**Calculated densities of states near the Fermi level for crystals of the CsCl type**

Using Elk with LDA, the densities of states near the Fermi level were calculated for 9 crystals of the CsCl type, and the results are collected in the table below. The crystal structures used here had been relaxed beforehand with a different method, PBE. The mean atomic mass does not come from the calculations, since it is fixed by the chemical formula.

| crystal | mean atomic mass (u) | DOS within 0.2 eV of the Fermi level (states/eV per atom) |
|---|---|---|
| TaRu | 141.0 | 1.6 |
| MnCd | 83.7 | 1.0 |
| BaCd | 124.9 | 0.8 |
| SrCd | 100.0 | 0.7 |
| CaCd | 76.2 | 0.7 |
| NbW | 138.4 | 0.6 |
| MgCd | 68.4 | 0.4 |
| TiRu | 74.5 | 0.3 |
| RuSi | 64.6 | 0.1 |

When the crystals are compared, those with a higher density of states near the Fermi level usually also show a higher mean atomic mass, though there may be exceptions. MnCd and NbW go against this tendency. MnCd has the higher density of states near the Fermi level of the two (1.0 states/eV per atom against 0.6 states/eV per atom), but its mean atomic mass (83.7 u) is lower than that of NbW (138.4 u). The density of states near the Fermi level ranges from 0.1 states/eV per atom for RuSi up to 1.6 states/eV per atom for TaRu.